### Crystals that contain yttrium: calculated bulk modulus, volume per atom and transverse speed of sound

The following table contains calculated bulk modulus, volume per atom and transverse speed of sound for 12 crystals that contain yttrium. All calculations used PET-OMat-S and were run in UPET.

```
crystal	structure	bulk modulus (GPa)	volume per atom (Å³)	transverse speed of sound (km/s)
Y4P3N	Pm-3m	90.2	21.00	3.6
YInN2	P-3m1	154.7	13.89	3.7
YAg3B	Pm-3m	97.4	18.00	2.0
YScN2	P4/mmm	170.1	13.23	5.1
Y2Au2GeSn	P3m1	82.8	22.57	2.1
YNbO4	Cmmm	165.4	13.66	3.8
YOs2ReSi2	Cmmm	213.9	16.55	2.4
YSc4N5	R-3m	183.9	12.15	5.5
Y2CoAg	P4/mmm	71.1	21.45	2.2
Y2Sc5N7	R-3m	180.2	12.42	5.4
Y2ScInN4	C2/m	161.2	13.53	4.0
YPd4B	P6/mmm	137.3	16.19	2.4
```

In most cases, a crystal whose volume per atom is larger has a bulk modulus that is lower. A comparison of YOs2ReSi2 and Y2ScInN4 runs against this tendency. YOs2ReSi2 has the larger volume per atom of the two (16.55 Å³ against 13.53 Å³), while its bulk modulus (213.9 GPa) is higher than that of Y2ScInN4 (161.2 GPa). The bulk modulus ranges from 71.1 GPa for Y2CoAg to 213.9 GPa for YOs2ReSi2.